### Table of density and volume per atom for crystals of space group R-3m

Values of density and volume per atom for 6 crystals of space group R-3m. They were calculated in LAMMPS 22 Jul 2025 with Tersoff. Unlike the other columns, the mean atomic mass is derived from the formula.

```
crystal  density (g/cm³)  volume per atom (Å³)  mean atomic mass (u)
SiGe3              4.655                 21.93                 61.49
Si2Ge3             4.227                 21.53                 54.81
SiGe               3.929                 21.28                 50.36
Si3Ge2             3.626                 21.02                 45.90
Si4Ge              2.994                 20.52                 36.99
SiC                3.123                 10.66                 20.05
```

The largest volume per atom is that of SiGe3, at 21.93 Å³. The smallest volume per atom is that of SiC, at 10.66 Å³. Mean atomic mass and volume per atom put these crystals in exactly the same order.